I ran PBE+D3(BJ) calculations in the unnamed plane-wave code for 18 crystals that contain indium, and the table collects the resulting maximum zone-centre phonon frequency without LO shift and elastic constant C44.

\begin{tabular}{lrr}
\hline
crystal & max. phonon at Γ, no LO shift (cm⁻¹) & C44 (GPa) \\
\hline
InSe (R3m) & 222.19 & 10.5 \\
GaInSe2 (R3m) & 262.90 & 11.1 \\
NaInI4 (P3m1) & 157.13 & 6.7 \\
In2SeS (P3m1) & 272.04 & 10.5 \\
ScInSiS (P3m1) & 321.59 & 17.6 \\
GaInS2 (P-6m2) & 331.37 & 9.4 \\
GaInTeSe (P-6m2) & 282.90 & 9.0 \\
In8Se5S3 (P3m1) & 267.77 & 10.6 \\
GaInSe2 (P-3m1) & 263.71 & 8.8 \\
In8TeSe6S (R3m) & 260.61 & 10.2 \\
ScInGeS (P3m1) & 282.91 & 18.8 \\
GaInTe2 (P6\_3mc) & 243.29 & 9.8 \\
GaInS2 (P6\_3mc) & 321.66 & 9.7 \\
GaInSeS (R3m) & 291.02 & 11.0 \\
GaInS2 (R3m) & 321.91 & 11.6 \\
Ga3InSeS3 (P3m1) & 336.01 & 9.3 \\
InS (R3m) & 288.06 & 11.2 \\
NaInBr4 (P3m1) & 179.05 & 10.1 \\
\hline
\end{tabular}

The maximum zone-centre phonon frequency without LO shift tells me little about the elastic constant C44 here. The two do not seem to be related in any clear way.